## Bulk modulus and shear modulus of crystals that contain indium

Each row of the table is one of 12 crystals that contain indium. The columns give the bulk modulus and shear modulus from GFN1-xTB calculations. Tblite 0.8.0 was used for all of them.

| crystal | structure | bulk modulus (GPa) | shear modulus (GPa) |
|---|---|---|---|
| Ga2In2AsN3 | Pm | 76.50 | 28 |
| In5BP6 | Cm | 73.07 | 29 |
| AlGaInP3 | Pc | 71.06 | 33 |
| AlGa2In3P6 | P3m1 | 69.84 | 30 |
| Al5InP6 | Pmm2 | 69.71 | 32 |
| Ga6In2SbAsP6 | P1 | 69.46 | 32 |
| AlGaIn4As2P4 | C222 | 65.89 | 23 |
| In6AsP5 | C222 | 65.09 | 24 |
| Al5Ga2InAs6P2 | Pm | 65.02 | 28 |
| GaInAsP3 | P3m1 | 61.60 | 15 |
| In6SbAsP4 | C2 | 58.32 | 17 |
| In4BiAsP2 | R3m | 53.13 | 16 |

The range of the bulk modulus runs from 53.13 GPa for In4BiAsP2 to 76.50 GPa for Ga2In2AsN3. The shear modulus and the bulk modulus tend to go together. A higher shear modulus mostly comes with a higher bulk modulus.

Compare Al5InP6 with Ga2In2AsN3. The shear modulus of Al5InP6 is higher, 32 GPa against 28 GPa. But the bulk modulus of Al5InP6 is lower, 69.71 GPa against 76.50 GPa. We see the same break with Ga6In2SbAsP6 and In5BP6. For Ga6In2SbAsP6, the shear modulus is 32 GPa. For In5BP6, it is 29 GPa. So Ga6In2SbAsP6 has the higher shear modulus of the two. Still, its bulk modulus is lower: 69.46 GPa for Ga6In2SbAsP6 and 73.07 GPa for In5BP6. The mean bulk modulus is 64.38 GPa for the 8 crystals that contain arsenic. It is 70.92 GPa for the others.